We used SevenNet 0.13.0 with SevenNet-l3i5 to calculate the elastic constant C12 and lattice parameter a of 10 crystals with the rock-salt structure, and the table summarizes what came out. The mean atomic mass is not a result of the calculations but follows directly from the formula.

```
crystal  mean atomic mass (u)  C12 (GPa)   a (Å)
LaTe                      133         15  6.4918
SnSe                       99         17  6.0610
LaSe                      109         22  6.1045
NbAs                       84         29  5.2592
LaS                        85         33  5.8793
InAs                       95         35  5.7580
MgS                        28         48  5.2281
ZrSi                       60         53  5.4188
InC                        63        124  4.8420
ZnO                        41        144  4.3380
```

The elastic constant C12 is highest for ZnO (144 GPa) and lowest for LaTe (15 GPa). As a rule, though not in every case, the crystals with a higher elastic constant C12 are those with a smaller lattice parameter a. A counterexample is InAs, whose elastic constant C12 (35 GPa) is higher than that of NbAs (29 GPa) but whose lattice parameter a (5.7580 Å) is larger than the value for NbAs (5.2592 Å). Each step down the group decreases the elastic constant C12, as the series LaS 33 GPa, LaSe 22 GPa, LaTe 15 GPa shows.